Here are 12 crystals of space group Pm. Their minimum direct gaps were calculated with MS2 in GPAW. The structures were relaxed with PBE beforehand. The mean atomic mass column is taken from the formula, not calculated.

| crystal | mean atomic mass (u) | minimum direct gap (eV) |
|---|---|---|
| Al4PN3 | 22.62 | 0.87 |
| Al2GaBN4 | 23.82 | 3.42 |
| ZrTi3O8 | 30.23 | 3.52 |
| Na2SbH2Cl | 34.20 | 1.12 |
| GaIn2BN4 | 45.78 | 0.48 |
| Al8As7P | 48.21 | 1.82 |
| B4Sb2AsP | 49.08 | 0.82 |
| Al4Sb2AsP | 57.17 | 1.12 |
| Ga8As7P | 69.58 | 0.76 |
| RbLaAl2As2 | 71.36 | 0.40 |
| Ga4SbAs2P | 72.68 | 0.35 |
| CsLaAl2As2 | 79.27 | 0.55 |

At 3.52 eV, the minimum direct gap of ZrTi3O8 is the largest here. The minimum direct gap of Ga4SbAs2P, 0.35 eV, is the smallest. Where the mean atomic mass is higher, the minimum direct gap is mostly smaller. An exception: Al8As7P has a higher mean atomic mass than Al4PN3 (48.21 u, 22.62 u), and still its minimum direct gap is larger (1.82 eV, 0.87 eV).

Not all of these crystals are known to be makeable, and some exist only as calculations. These results don't settle that.